## Crystals of two elements: band gap, density and mean nearest-neighbour distance

The band gap, density and mean nearest-neighbour distance given here for 6 crystals of two elements are computed values. They come from r2SCAN+D3(BJ) calculations carried out with VASP 6.6.1. The mean atomic mass is not a calculated result. It follows directly from the chemical formula.

```
crystal   structure  mean atomic mass (u)  band gap (eV)  density (g/cm³)  mean nearest-neighbour distance (Å)
HO         P4_12_12                  8.50           4.91             1.95                               0.9978
HBr            I4mm                 40.46           4.78             2.85                               1.4261
WSe2       P6_3/mmc                113.93           1.11             9.21                               2.5304
Hf3Te2       I4/mmm                158.13           0.00            10.72                               2.9303
LaPb3    Cu3Au type                190.13           0.00            10.69                               3.4700
CuSe      rock salt                 71.26           0.00             7.28                               2.5337
```

Sorting by mean nearest-neighbour distance roughly sorts the crystals by mean atomic mass as well. Where the mean nearest-neighbour distance is larger, the mean atomic mass is usually higher. Compare CuSe with WSe2. The mean nearest-neighbour distance is 2.5337 Å for CuSe and 2.5304 Å for WSe2. The mean atomic mass, however, is 71.26 u for CuSe and 113.93 u for WSe2, so that of CuSe is lower. The mean nearest-neighbour distance of LaPb3 is the largest in this set, at 3.4700 Å. At the other end, HO has a mean nearest-neighbour distance of 0.9978 Å.